Calculated band gaps of crystals of space group P3m1

I used VASP 6.6.1 with r2SCAN to calculate the band gaps of 8 crystals of space group P3m1. The table collects the results. The crystal structures come from an earlier relaxation with PBE. Unlike the other columns, the mean atomic mass comes from the formula, not from the calculations.

```json
[
  {"crystal": "MgZn5O6", "band gap (eV)": 1.41, "mean atomic mass (u)": 37},
  {"crystal": "TaAl2W", "band gap (eV)": 0.00, "mean atomic mass (u)": 105},
  {"crystal": "Si3Ge5", "band gap (eV)": 0.44, "mean atomic mass (u)": 56},
  {"crystal": "Zn5Hg3Te8", "band gap (eV)": 0.43, "mean atomic mass (u)": 122},
  {"crystal": "Si3SnO8", "band gap (eV)": 3.67, "mean atomic mass (u)": 28},
  {"crystal": "Ta2NbCN2", "band gap (eV)": 0.00, "mean atomic mass (u)": 82},
  {"crystal": "CrWP2", "band gap (eV)": 0.00, "mean atomic mass (u)": 74},
  {"crystal": "GaAuSe2", "band gap (eV)": 0.00, "mean atomic mass (u)": 106}
]
```

As a rule, the mean atomic mass falls as the band gap rises in this table, though not in every case. One deviation concerns Zn5Hg3Te8 and Ta2NbCN2: with 0.43 eV against 0.00 eV, Zn5Hg3Te8 has the larger band gap, yet its mean atomic mass, 122 u, is higher than the 82 u of Ta2NbCN2.